## Calculated minimum optical phonon frequency, transverse speed of sound and elastic constant C44 of crystals that contain antimony

Listed below are 8 crystals that contain antimony together with their minimum optical phonon frequency, transverse speed of sound and elastic constant C44. All values were calculated with PET-OMat-S+D3(BJ) using UPET 0.3.1.

```
crystal,structure,min. optical phonon at Γ (cm⁻¹),transverse speed of sound (km/s),C44 (GPa)
Hf2InPt2Sb,I-42d,95,2.288,75.2
InBSbP,R3m,69,2.813,33.7
Na3SbS3,R3c,68,2.372,20.4
Al2GaSbAs2,P3m1,47,2.795,31.3
Sr3SbCl3,Pm-3m,45,2.369,12.0
AlIn3Sb3P,R3m,38,2.123,19.4
Au3SbS3,R3c,36,1.382,26.2
CsHgSb,P6_3/mmc,26,1.429,9.5
```

In general, the minimum optical phonon frequency is higher where the elastic constant C44 is higher. This does not hold for every pair. Au3SbS3 has a higher elastic constant C44 than Sr3SbCl3 (26.2 GPa against 12.0 GPa), but a lower minimum optical phonon frequency (36 cm⁻¹ against 45 cm⁻¹).